### A survey of crystals that contain gallium by calculated effective hole mass, effective electron mass, mean nearest-neighbour distance and band gap

In what follows, 17 crystals that contain gallium are compared by their effective hole mass, effective electron mass, mean nearest-neighbour distance and band gap, all calculated with r2SCAN+D3(BJ) in GPAW 26.7.0.

| crystal | structure | hole mass (mₑ) | electron mass (mₑ) | mean nearest-neighbour distance (Å) | band gap (eV) |
|---|---|---|---|---|---|
| Ga2SeS | P3m1 | 0.39 | 0.553 | 2.3977 | 1.66 |
| AlGaIn2Te4 | P3m1 | 0.28 | 0.295 | 2.6890 | 0.85 |
| Ga4TeSe2S | P3m1 | 0.27 | 0.177 | 2.4520 | 0.88 |
| GaCuSe2 | I-42d | 0.22 | 0.081 | 2.4043 | 0.63 |
| GaIn5Se6 | Cm | 0.23 | 0.122 | 2.5909 | 0.86 |
| Ga8Te3Se3S2 | Pm | 0.34 | 0.190 | 2.4533 | 1.11 |
| Al7GaTe3Se3S2 | Pm | 0.35 | 0.576 | 2.4647 | 1.37 |
| Ga4SeS3 | P3m1 | 0.43 | 0.543 | 2.3669 | 1.79 |
| GaInS2 | R3m | 0.40 | 0.198 | 2.4307 | 1.48 |
| Al5Ga3Te3Se3S2 | Pm | 0.35 | 0.501 | 2.4544 | 1.32 |
| Ga4SeS3 | Cm | 0.42 | 0.230 | 2.3554 | 1.84 |
| AlGa2Sb3 | I-4m2 | 0.15 | 0.067 | 2.6434 | 0.89 |
| Al3GaAs2P2 | P3m1 | 0.28 | 0.312 | 2.3945 | 1.73 |
| Al2Ga6TeSe7 | P3m1 | 0.28 | 0.461 | 2.4642 | 0.89 |
| GaInSeS | R3m | 0.33 | 0.156 | 2.4907 | 1.32 |
| GaInS2 | P-6m2 | 0.47 | 0.196 | 2.4307 | 1.53 |
| Al3Ga5Se8 | P3m1 | 0.41 | 0.561 | 2.4504 | 1.36 |

Broadly, the effective hole mass and the band gap move in the same direction: the larger the one, the larger the other, with some exceptions. An exception appears with Al3Ga5Se8 and Al3GaAs2P2. Although Al3Ga5Se8 has the larger effective hole mass (0.41 mₑ against 0.28 mₑ), its band gap of 1.36 eV is smaller than the 1.73 eV of Al3GaAs2P2.

AlGaIn2Te4 and AlGa2Sb3 likewise run against the tendency, since AlGaIn2Te4 combines a larger effective hole mass (0.28 mₑ versus 0.15 mₑ for AlGa2Sb3) with a band gap of 0.85 eV, which is smaller than the 0.89 eV found for AlGa2Sb3. Of the crystals listed, Ga4SeS3 (Cm) has the largest band gap, 1.84 eV, and GaCuSe2 the smallest, 0.63 eV.